### Table of density, product of resistivity and mean free path and c-axis Drude plasma energy for crystals of space group P3m1

The following table summarises the density, product of resistivity and mean free path and c-axis Drude plasma energy of 21 crystals of space group P3m1, each calculated with PBEsol as implemented in the unnamed plane-wave code.

\begin{tabular}{lrrr}
\hline
crystal & density (g/cm³) & resistivity × mean free path (×10⁻¹⁶ Ω m²) & c-axis Drude plasma energy (eV) \\
\hline
TaWN2 & 13.344 & 9.422 & 3.63 \\
TaWSiC & 12.969 & 11.805 & 4.28 \\
HfWSi & 12.429 & 18.471 & 2.94 \\
Ag2AuSb & 11.571 & 9.420 & 7.36 \\
CuAuPd2Sn & 11.244 & 9.925 & 5.59 \\
Nb2WCN2 & 10.731 & 38.209 & 1.21 \\
GaAuPdSb & 10.559 & 12.407 & 5.54 \\
TiTaC & 10.149 & 7.991 & 4.42 \\
ZrWSi & 9.474 & 14.672 & 3.26 \\
Zr2TaC2N & 9.372 & 11.378 & 4.99 \\
TiWSi & 9.211 & 29.179 & 2.44 \\
InAg & 9.081 & 9.349 & 8.11 \\
TiTaSi & 8.778 & 10.967 & 1.91 \\
AlWCO & 8.599 & 14.553 & 2.87 \\
WSiC2 & 8.498 & 17.239 & 3.95 \\
TaSiC2 & 7.966 & 13.373 & 4.06 \\
Ru2SiGe3 & 7.521 & 14.633 & 3.05 \\
AlRu & 7.518 & 13.040 & 3.19 \\
WSi2C3 & 6.873 & 23.105 & 1.84 \\
Al3CoRh & 5.647 & 8.776 & 4.70 \\
TiNbSi & 5.575 & 10.442 & 4.51 \\
\hline
\end{tabular}

At the two ends of the range in c-axis Drude plasma energy are InAg, with 8.11 eV, and Nb2WCN2, with 1.21 eV. Looking down the table, one sees that the product of resistivity and mean free path mostly runs opposite to the c-axis Drude plasma energy: crystals with a higher c-axis Drude plasma energy usually have a smaller product of resistivity and mean free path. WSiC2 is an exception to this trend: its c-axis Drude plasma energy is higher than that of TiTaSi (3.95 eV against 1.91 eV), yet its product of resistivity and mean free path is larger (17.239 ×10⁻¹⁶ Ω m² against 10.967 ×10⁻¹⁶ Ω m²). Consider TiWSi 2.44 eV, ZrWSi 3.26 eV, HfWSi 2.94 eV. Here one element is exchanged for the one below it in the same group, but the c-axis Drude plasma energy does not follow a single direction. Averaged over the 3 crystals that contain gold, the c-axis Drude plasma energy is 6.16 eV. For the others, the mean is 3.63 eV.